The ionisation energy, minimum direct gap and mean nearest-neighbour distance of the 13 films with (100) faces in the following table are calculated values, obtained with PBE as implemented in the unnamed plane-wave code.

| crystal | crystal structure | film | ionisation energy (eV) | minimum direct gap (eV) | mean nearest-neighbour distance (Å) |
|---|---|---|---|---|---|
| Ga6Sb2AsP3(100) | C2 | 6.1 Å | 5.1 | 0.54 | 2.433 |
| AuPS4(100) | I-4 | 13.1 Å | 5.8 | 0.57 | 2.121 |
| Sc3GaN4(100) | I4/mmm | 11.2 Å | 3.9 | 0.91 | 2.173 |
| BiSbSe3(100) | Pnma | 17.4 Å | 5.3 | 1.02 | 2.722 |
| Nb2S5(100) | C2 | 7.8 Å | 6.4 | 1.04 | 2.281 |
| AlGaTeO6(100) | P-42_1m | 9.1 Å | 7.8 | 1.15 | 1.898 |
| Ga3As2P(100) | Imm2 | 8.0 Å | 5.1 | 1.33 | 2.399 |
| Sc4Se2SO3(100) | C2 | 4.4 Å | 5.4 | 1.77 | 2.170 |
| Na4MgTe2Cl2(100) | I4/mmm | 5.9 Å | 4.7 | 2.19 | 2.770 |
| SrCaTi2O6(100) | – | 8 Å, O at the surface | 6.1 | 2.43 | 1.997 |
| Sr2TiSnO6(100) | I4/m | 8.5 Å | 6.1 | 2.47 | 2.053 |
| SnSiO4(100) | I-4 | 13.1 Å | 8.0 | 2.52 | 1.697 |
| Sr2ZrHfO6(100) | I4/m | 11.6 Å | 5.9 | 3.87 | 2.132 |

There is a general tendency for the ionisation energy to be lower in crystals whose mean nearest-neighbour distance is larger. BiSbSe3(100) and Sc3GaN4(100) go against this: BiSbSe3(100) has the larger mean nearest-neighbour distance of the two (2.722 Å against 2.173 Å), yet its ionisation energy is higher (5.3 eV against 3.9 eV). Among the entries, Na4MgTe2Cl2(100) has the largest mean nearest-neighbour distance at 2.770 Å, while SnSiO4(100) has the smallest, at 1.697 Å.